Formation energy, bulk modulus and volume per atom for a set of crystals of space group C2/m

This table gives the formation energy, bulk modulus and volume per atom of 14 crystals of space group C2/m. The figures were calculated, using MACE-MPA-0+D3(BJ) within MACE 0.3.16.

| crystal | formation energy (eV/atom) | bulk modulus (GPa) | volume per atom (Å³) |
|---|---|---|---|
| MgZn4O5 | −1.782 | 184.7 | 9.839 |
| Ca2TiPtO6 | −2.557 | 170.8 | 11.286 |
| LaSc4InN6 | −1.549 | 173.2 | 12.562 |
| AlIn2Cu3O6 | −1.542 | 136.3 | 12.648 |
| GaIn3Cu4O8 | −1.307 | 123.8 | 13.320 |
| In2CuAuO4 | −1.190 | 108.4 | 14.592 |
| WMoTeSe3 | −0.529 | 63.1 | 21.599 |
| Mg2ZnCl6 | −1.825 | 30.7 | 21.616 |
| MgCdCl4 | −1.689 | 25.2 | 23.160 |
| Na5Br2Cl3 | −1.954 | 23.2 | 23.425 |
| ZrHf4Se10 | −1.374 | 30.5 | 24.021 |
| GaInS2 | −0.655 | 33.8 | 24.756 |
| Bi4Se3S3 | −0.466 | 35.3 | 27.009 |
| BiSbTe2Se | −0.271 | 33.7 | 31.116 |

For the bulk modulus, the extremes are MgZn4O5 (184.7 GPa) and Na5Br2Cl3 (23.2 GPa), the former being the highest and the latter the lowest. As a general trend, a crystal with a higher bulk modulus tends to have a smaller volume per atom. One case running against this is Bi4Se3S3, whose bulk modulus (35.3 GPa) exceeds that of MgCdCl4 (25.2 GPa) while its volume per atom (27.009 Å³) is larger than that of MgCdCl4 (23.160 Å³).